# Results for crystals that contain sulfur: band gaps

This table holds calculated band gaps for 11 crystals that contain sulfur. The method was HSE06+D3(BJ), run in VASP 6.6.1. The structures used here come from an earlier relaxation with rev-vdW-DF2. Mean atomic mass depends only on the formula. It is not a result of the calculations.

```
crystal         mean atomic mass (u)  band gap (eV)
NbSeS (R-3m)                      68            0.0
Sn2SeS3 (P3m1)                    69            0.0
Cu2C2SN2O (Pm)                    28            3.2
NbS2 (R3m)                        52            0.0
SO2 (Aea2)                        21            4.1
GaS (P6_3/mmc)                    51            2.3
P2S3 (Pnma)                       32            1.4
Lu2S3 (Pnma)                      89            1.4
Te2S (Fmm2)                       96            0.0
Li2C2SN2O (Pm)                    14            5.3
Sb2S3 (Pnma)                      68            1.8
```

3 crystals in the table contain oxygen. Their mean band gap is 4.2 eV. The others average 0.9 eV. Where the band gap is larger, the mean atomic mass is mostly lower. Lu2S3 and NbS2 break the tendency. With 1.4 eV, the band gap of Lu2S3 is larger than the 0.0 eV of NbS2. Its mean atomic mass, 89 u, is higher than the 52 u of NbS2.